This file covers 7 crystals of two elements. Their effective hole mass, basal-plane phonon-limited electron mobility at 300 K and heat capacity at 300 K are results of calculations with PBEsol in Quantum ESPRESSO, not measured values. The mobility also draws on other calculations: HSE06 bands from VASP, and GGA electron–phonon couplings from Quantum ESPRESSO.

```
crystal          hole mass (mₑ)  basal-plane phonon-limited electron mobility at 300 K (cm²/(V s))  isobaric heat capacity at 300 K (J/(K·mol of atoms))
AlSb (wurtzite)           0.210                                                             505.94                                                  22.8
BAs (wurtzite)            0.296                                                             736.42                                                  17.2
SiO2 (rutile)             1.229                                                             339.98                                                  14.2
ZnSe (wurtzite)           0.258                                                             764.95                                                  23.8
SiC (P-6m2)               0.547                                                             917.35                                                  14.4
AlP (wurtzite)            0.434                                                             398.12                                                  20.7
SiC (wurtzite)            0.732                                                            1303.25                                                  13.6
```

Within the table, the basal-plane phonon-limited electron mobility at 300 K is highest for SiC (wurtzite), at 1303.25 cm²/(V s), and lowest for SiO2, at 339.98 cm²/(V s). In this table, the basal-plane phonon-limited electron mobility at 300 K and the heat capacity at 300 K show no clear relation.